## Results for films with (001) faces: band gap, mean nearest-neighbour distance, surface energy and ionisation energy

The table lists band gap, mean nearest-neighbour distance, surface energy and ionisation energy for 9 films with (001) faces. All values were calculated with PBE in the unnamed code.

| crystal | crystal structure | film | band gap (eV) | mean nearest-neighbour distance (Å) | surface energy (J/m²) | ionisation energy (eV) |
|---|---|---|---|---|---|---|
| CO2(001) | P4_12_12 | 4.2 Å | 5.2 | 1.2966 | −0.8 | 9.0 |
| Al2O3(001) | C2/m | 16.5 Å | 2.8 | 1.7844 | 1.4 | 6.5 |
| TiO2(001) | Pnma | 9.0 Å | 2.5 | 1.8585 | 0.7 | 6.6 |
| TaInO4(001) | P2/c | 10.4 Å | 2.6 | 1.9519 | 1.2 | 6.7 |
| YSc2N3(001) | Cmcm | 9.3 Å | 0.3 | 2.2056 | 1.0 | 3.3 |
| CdAs(001) | Pbca | 4.1 Å | 1.1 | 2.5621 | 0.3 | 4.6 |
| CaBr2(001) | rutile | 4.4 Å | 4.7 | 2.8028 | 0.2 | 7.3 |
| CdSb(001) | Pbca | 8.7 Å | 0.7 | 2.8329 | 0.2 | 4.5 |
| MgTe(001) | rock salt | 9.0 Å | 0.5 | 2.9136 | 0.3 | 5.0 |

Where the ionisation energy is higher, the band gap is mostly larger as well. Compare TiO2(001) and Al2O3(001). The ionisation energy is higher for TiO2(001) (6.6 eV) than for Al2O3(001) (6.5 eV). The band gap is smaller for TiO2(001) (2.5 eV) than for Al2O3(001) (2.8 eV).